Mean nearest-neighbour distance, density and formation energy of crystals of space group P2_1/c

This table gathers calculated values of mean nearest-neighbour distance, density and formation energy for 12 crystals of space group P2_1/c. The calculations used PBEsol and were run in Quantum ESPRESSO 7.5. Unlike the other columns, the mean atomic mass follows from the composition.

```
crystal    mean atomic mass (u)  mean nearest-neighbour distance (Å)  density (g/cm³)  formation energy (eV/atom)
Na3YCl6                    37.1                               2.6619            2.483                     −2.0579
FeSbS                      69.9                               2.2915            7.255                     −0.4953
MnIrS4                     62.6                               2.2326            7.539                     −0.6705
MnRhS4                     47.7                               2.2315            5.762                     −0.7114
TaAsO                      90.6                               2.2034            9.940                     −1.3020
Ag3O4                      55.4                               2.0339            7.103                     −0.0765
TaNO                       70.3                               2.0158           11.099                     −2.0665
HfWO4                      71.1                               2.0075            9.995                     −2.6042
LiScBr2N2                  40.0                               1.9900            2.942                     −1.0476
SrSiN2                     35.9                               1.9403            4.376                     −1.3357
ZnGeN2                     41.5                               1.8902            5.779                     −0.2498
SiGeO4                     27.5                               1.7841            5.318                     −2.2563
```

The mean atomic mass and the density broadly rise together: where the mean atomic mass is higher, the density is mostly higher. Na3YCl6 and SiGeO4 go against this trend: Na3YCl6 has the higher mean atomic mass of the two (37.1 u against 27.5 u), yet its density is lower (2.483 g/cm³ against 5.318 g/cm³). Density is mean atomic mass over volume per atom, so the larger volume per atom of Na3YCl6 (24.778 Å³ against 8.572 Å³ for SiGeO4) makes it the less dense crystal despite its heavier atoms. We see the same departure for TaAsO compared with TaNO. The mean atomic mass is higher for TaAsO (90.6 u against 70.3 u), yet the density is lower for TaAsO (9.940 g/cm³ against 11.099 g/cm³). TaAsO has heavier atoms than TaNO, yet it is less dense. The reason is the volume per atom, 15.139 Å³ for TaAsO against 10.520 Å³ for TaNO. For FeSbS and TaNO, the mean atomic mass is almost the same (69.9 u and 70.3 u), while the density differs markedly (7.255 g/cm³ and 11.099 g/cm³). TaNO shows the highest density in the table, at 11.099 g/cm³, while Na3YCl6 shows the lowest, at 2.483 g/cm³.